Here is what I got for 10 crystals of three elements. The table lists their elastic constant C13, elastic constant C33, elastic constant C11 and elastic constant C44, all calculated with vdW-DF in SIESTA 5.4.2.

| crystal | C13 (GPa) | C33 (GPa) | C11 (GPa) | C44 (GPa) |
|---|---|---|---|---|
| LiLaAg (P-6m2) | 30.0 | 39.65 | 55.6 | 20.7 |
| NaReO4 (I4_1/amd) | 31.1 | 47.69 | 41.8 | 10.5 |
| LaZnAg (P-6m2) | 37.6 | 49.69 | 91.4 | 22.4 |
| LaNiAg (P-6m2) | 45.3 | 73.76 | 80.0 | 21.5 |
| Al2PN (P3m1) | 49.7 | 237.88 | 176.3 | 54.6 |
| ZnSiN2 (R3m) | 65.7 | 316.15 | 294.8 | 66.8 |
| LiTaO3 (R3c) | 69.5 | 237.16 | 215.0 | 69.1 |
| ZrNbC2 (P4/mmm) | 102.7 | 544.97 | 471.2 | 164.4 |
| HfNbC2 (P4/mmm) | 107.8 | 562.36 | 499.4 | 173.0 |
| HfTaC2 (P-4m2) | 147.6 | 262.80 | 286.2 | 76.9 |

Crystals with a higher elastic constant C44 mostly have a higher elastic constant C11 as well, though not in every case. It doesn't hold for every pair. For LiTaO3 I get an elastic constant C44 of 69.1 GPa and an elastic constant C11 of 215.0 GPa, for ZnSiN2 an elastic constant C44 of 66.8 GPa and an elastic constant C11 of 294.8 GPa, so LiTaO3 has the higher elastic constant C44 but its elastic constant C11 is lower. The elastic constant C11 ranges from 41.8 GPa for NaReO4 up to 499.4 GPa for HfNbC2.